### Computed elastic constant C12, Young's modulus, elastic constant C11 and lattice parameter a of crystals with the Heusler structure

For 6 crystals with the Heusler structure, the elastic constant C12, Young's modulus, elastic constant C11 and lattice parameter a were computed with BEEF-vdW in VASP 6.6.1. The table shows them.

```
crystal  C12 (GPa)  Young's modulus (GPa)  C11 (GPa)   a (Å)
TaCuRu2     196.06                  203.6        274  6.1624
GaFeCo2     151.53                  224.1        245  5.7333
InFeCo2     125.78                  162.8        198  6.0021
ZnFeCo2     148.28                  176.1        194  5.7265
FeCo2Pb     110.67                  113.9        163  6.1509
CuPd2Ge     130.35                   51.2        133  6.1688
```

Of the crystals in the table, GaFeCo2 has the highest Young's modulus, 224.1 GPa, and CuPd2Ge the lowest Young's modulus, 51.2 GPa. As a tendency, a higher elastic constant C11 goes with a higher Young's modulus. Compare TaCuRu2 with GaFeCo2: elastic constant C11 274 GPa against 245 GPa, Young's modulus 203.6 GPa against 224.1 GPa. The elastic constant C11 of TaCuRu2 is higher, and still its Young's modulus is lower.